Calculations with PBE in VASP supplied the mean nearest-neighbour distance and work function shown below for 12 films with (111) faces.

| crystal | crystal structure | film | mean nearest-neighbour distance (Å) | work function (eV) |
|---|---|---|---|---|
| Tl(111) | bcc | 9.2 Å | 3.31 | 3.330 |
| YIn3(111) | Cu3Au type | 10.7 Å | 3.22 | 3.939 |
| Au(111) | fcc | 16.8 Å | 2.94 | 5.100 |
| Ag(111) | fcc | 12.0 Å | 2.92 | 4.478 |
| Al3Sb2(111) | – | 12 Å, Sb at the surface | 2.86 | 4.077 |
| In2Au7(111) | – | 9 Å, In at the surface | 2.82 | 4.097 |
| Pd(111) | fcc | 11.4 Å | 2.78 | 5.232 |
| LiZn(111) | Fd-3m | 7.1 Å | 2.58 | 2.907 |
| Ni(111) | – | 10 Å, Ni at the surface | 2.47 | 5.030 |
| Ir2P(111) | antifluorite | 16.1 Å | 2.40 | 5.014 |
| NiCu2(111) | fluorite | 9.5 Å | 2.34 | 4.980 |
| TiNi2Si3(111) | – | 13 Å, Ti at the surface | 2.34 | 3.339 |

The values give no sign of a systematic link between the work function and the mean nearest-neighbour distance. No crystal in the table exceeds the work function of Pd(111), which is 5.232 eV, and none falls below that of LiZn(111), which is 2.907 eV.